# Table of minimum direct gap and volume per atom for crystals that contain oxygen

The following table gives calculated minimum direct gap and volume per atom for 10 crystals that contain oxygen. The calculations used LAK as implemented in VASP.

```
crystal            minimum direct gap (eV)  volume per atom (Å³)
KO (P-62m)                           2.641                17.904
PbSO3 (P2_1/m)                       3.845                14.955
BaSrScNbO6 (R3)                      3.399                14.082
Cu2O (Pn-3m)                         0.808                13.616
Hf3TiO8 (C222)                       3.562                13.477
Sr2AlBiO6 (Fm-3m)                    0.673                12.822
V2O5 (Pmmn)                          2.307                12.700
LaAlO3 (R-3c)                        4.587                11.140
ZrSiO4 (P-42_1m)                     3.268                10.346
SiGeO4 (Cmmm)                        4.241                 8.619
```

The volume per atom does not follow the minimum direct gap in any evident manner here. LaAlO3 shows the largest minimum direct gap in the table (4.587 eV), while Sr2AlBiO6 shows the smallest minimum direct gap (0.673 eV).